## Films that contain nitrogen: ionisation energy, minimum direct gap and electron affinity

The values below are calculated with LDA in SIESTA and cover the ionisation energy, minimum direct gap and electron affinity of 9 films that contain nitrogen. We use crystal structures that were previously relaxed with PBEsol.

```json
[
  {"crystal": "GaN(10-10)", "crystal structure": "wurtzite", "film": "5.5 Å", "ionisation energy (eV)": 5.99, "minimum direct gap (eV)": 2.2, "electron affinity (eV)": 3.96},
  {"crystal": "AlNO4(100)", "crystal structure": "P2_1", "film": "11.6 Å", "ionisation energy (eV)": 6.94, "minimum direct gap (eV)": 1.7, "electron affinity (eV)": 5.29},
  {"crystal": "Ge2N2O(010)", "crystal structure": "Cmc2_1", "film": "5.8 Å", "ionisation energy (eV)": 6.57, "minimum direct gap (eV)": 1.5, "electron affinity (eV)": 5.04},
  {"crystal": "ScGaN2(11-20)", "crystal structure": "R3m", "film": "5.0 Å", "ionisation energy (eV)": 4.36, "minimum direct gap (eV)": 1.4, "electron affinity (eV)": 3.20},
  {"crystal": "ZnSiN2(11-20)", "crystal structure": "R3m", "film": "9.2 Å", "ionisation energy (eV)": 5.58, "minimum direct gap (eV)": 1.3, "electron affinity (eV)": 4.26},
  {"crystal": "Ta3N5(001)", "crystal structure": "Cmcm", "film": "15.4 Å", "ionisation energy (eV)": 4.82, "minimum direct gap (eV)": 1.2, "electron affinity (eV)": 3.76},
  {"crystal": "AlGaAsN(11-20)", "crystal structure": "P3m1", "film": "5.3 Å", "ionisation energy (eV)": 5.15, "minimum direct gap (eV)": 1.2, "electron affinity (eV)": 4.31},
  {"crystal": "Y2ScAlN4(11-20)", "crystal structure": "R3m", "film": "8.1 Å", "ionisation energy (eV)": 3.01, "minimum direct gap (eV)": 0.5, "electron affinity (eV)": 2.54},
  {"crystal": "YSc2N3(010)", "crystal structure": "Immm", "film": "4.6 Å", "ionisation energy (eV)": 3.13, "minimum direct gap (eV)": 0.4, "electron affinity (eV)": 2.77}
]
```

Crystals with a higher ionisation energy tend to have a larger electron affinity as well, although the trend is not strict. GaN(10-10) departs from this trend: its ionisation energy is higher than that of AlGaAsN(11-20) (5.99 eV against 5.15 eV), yet its electron affinity is smaller (3.96 eV against 4.31 eV). The 3 crystals that contain scandium have a mean electron affinity of 2.84 eV, and the others one of 4.44 eV.